Point defects in crystals that contain oxygen: maximum gap near the Fermi level, outward shift of the neighbours and defect formation energy

The table below gives the maximum gap near the Fermi level, outward shift of the neighbours and defect formation energy for 18 point defects in crystals that contain oxygen. All numbers come from r2SCAN calculations run in the unnamed code.

| crystal | crystal structure | defect | max. gap near the Fermi level (eV) | mean outward shift of neighbours (Å) | defect formation energy (eV) |
|---|---|---|---|---|---|
| CaCl2O4 | – | Cl vacancy, sheet, cell of 27 atoms | 1.536 | -0.38 | 0.877 |
| HfGeO4 | P6_3mc | O vacancy (site 2 of 2), cell of 35 atoms | 4.234 | -0.33 | 4.425 |
| SiO2 | C2 | O vacancy (site 2 of 5), cell of 35 atoms | 5.356 | -0.20 | 5.909 |
| Sc2AsPO8 | I-4m2 | P-on-As antisite, cell of 48 atoms | 4.944 | -0.14 | -4.124 |
| SiGe3O8 | C2 | Si-on-Ge antisite (site 1 of 2), cell of 24 atoms | 4.859 | -0.12 | -3.709 |
| Zn2In2CdO6 | R3m | In-on-Cd antisite, cell of 44 atoms | 0.947 | -0.09 | -0.757 |
| Hf2GeSnO8 | Immm | O vacancy (next to 2 Hf and 1 Sn), cell of 35 atoms | 2.193 | -0.07 | 4.958 |
| InAu7O4 | C2/m | Au vacancy (site 4 of 4), cell of 35 atoms | 0.595 | -0.07 | -0.218 |
| CsAgO | I4/mmm | O vacancy, cell of 35 atoms | 1.571 | -0.04 | 2.896 |
| GaInO3 | Cm | Ga-on-In antisite (6-fold site), cell of 30 atoms | 1.925 | -0.03 | -0.620 |
| Mg5ZnO6 | Cm | O vacancy (site 5 of 6), cell of 35 atoms | 2.468 | -0.02 | 6.262 |
| Ba2TiPbO6 | P4mm | Pb-on-Ba antisite, cell of 40 atoms | 1.575 | 0.01 | 4.415 |
| Ba2ZrHfO6 | P4/mmm | O vacancy (next to 2 Hf), cell of 29 atoms | 2.909 | 0.02 | 7.093 |
| Na3ClO | Pm-3m | O vacancy, cell of 39 atoms | 1.486 | 0.06 | 5.451 |
| NaLiNb2O6 | R3 | Na-on-Li antisite, cell of 40 atoms | 3.659 | 0.07 | 0.300 |
| ZnGeO3 | R-3 | Zn-on-Ge antisite, cell of 40 atoms | 2.731 | 0.09 | 4.345 |
| CaHf2PbO6 | Imm2 | O vacancy (site 1 of 3), cell of 39 atoms | 2.028 | 0.12 | 6.389 |
| Ba2LaTaO6 | R-3 | Ba vacancy, cell of 39 atoms | 4.110 | 0.38 | 8.876 |

The table spans values of the maximum gap near the Fermi level from 0.595 eV to 5.356 eV. The top value is found for the O vacancy in SiO2. The bottom value is found for the Au vacancy in InAu7O4. There is no obvious pattern linking the defect formation energy to the maximum gap near the Fermi level in these data. A similar defect formation energy does not mean a similar maximum gap near the Fermi level. The O vacancy in HfGeO4 and the Pb-on-Ba antisite in Ba2TiPbO6 show this with a defect formation energy of 4.425 eV and 4.415 eV, but a maximum gap near the Fermi level of 4.234 eV and 1.575 eV. The defects are neutral. Their energies are for atoms exchanged with the pure elements.